**Overview of maximum atomic spin moments in crystals of space group Pmmn**

This table lists the maximum atomic spin moments of 11 crystals of space group Pmmn, as calculated with r2SCAN in VASP. Relaxation of the structures had been done with PBE+U in advance. Unlike the other columns, the mean atomic mass comes directly from the formula.

```
crystal     max. spin moment of an atom (μB)  mean atomic mass (u)
CaTi2Cr2O9                              2.02                  27.4
K5FeO4                                  3.95                  31.5
Na3Cr4O8                                2.75                  27.0
KNb2VO8                                 0.00                  33.7
SrCrNiO4                                2.58                  37.5
MnCdCoO4                                2.96                  41.5
NaMnCoO4                                2.92                  28.7
SrV3O7                                  1.05                  32.0
VCdCoO4                                 2.60                  40.9
NaCrCoO4                                2.31                  28.3
V2InO5                                  1.47                  37.1
```

Of all entries, K5FeO4 has the largest maximum atomic spin moment, at 3.95 μB, and KNb2VO8 the smallest, at 0.00 μB. Across the table, knowing the mean atomic mass of a crystal says little about its maximum atomic spin moment.